The table lists the maximum gap near the Fermi level and maximum atomic spin moment of 8 point defects in crystals that contain chlorine. All values were calculated with LDA in Quantum ESPRESSO.

| crystal | crystal structure | defect | max. gap near the Fermi level (eV) | max. spin moment of an atom (μB) |
|---|---|---|---|---|
| YClO | P4/nmm | Cl vacancy, cell of 23 atoms | 3.4 | 0.022 |
| CaClF | P4/nmm | Cl vacancy, +0.75% biaxial strain in the (001) plane, cell of 23 atoms | 4.3 | 0.026 |
| Cs2ICl | R-3m | Cs vacancy, cell of 27 atoms | 4.0 | 0.144 |
| Li5AgCl6 | C2/m | Li vacancy (site 3 of 3), cell of 23 atoms | 3.7 | 0.190 |
| Na3ClO | Pm-3m | Na vacancy, cell of 34 atoms | 2.3 | 0.281 |
| BaCaCl2F2 | P4mm | S-doped, cell of 24 atoms | 2.7 | 0.449 |
| K2BrCl | R-3m | 14.3% Se | 3.4 | 0.662 |
| TiBrCl | P4/nmm | Ti vacancy, cell of 23 atoms | 0.3 | 1.324 |

The largest maximum atomic spin moment in the table is that of the Ti vacancy in TiBrCl. The smallest is that of the Cl vacancy in YClO. The maximum atomic spin moment and the maximum gap near the Fermi level tend to move in opposite directions. A larger maximum atomic spin moment mostly comes with a smaller maximum gap near the Fermi level. The Cs vacancy in Cs2ICl and the Cl vacancy in YClO do not fit the tendency. The Cs vacancy in Cs2ICl has a larger maximum atomic spin moment (0.144 μB, against 0.022 μB for the Cl vacancy in YClO). Its maximum gap near the Fermi level is larger all the same (4.0 eV, against 3.4 eV).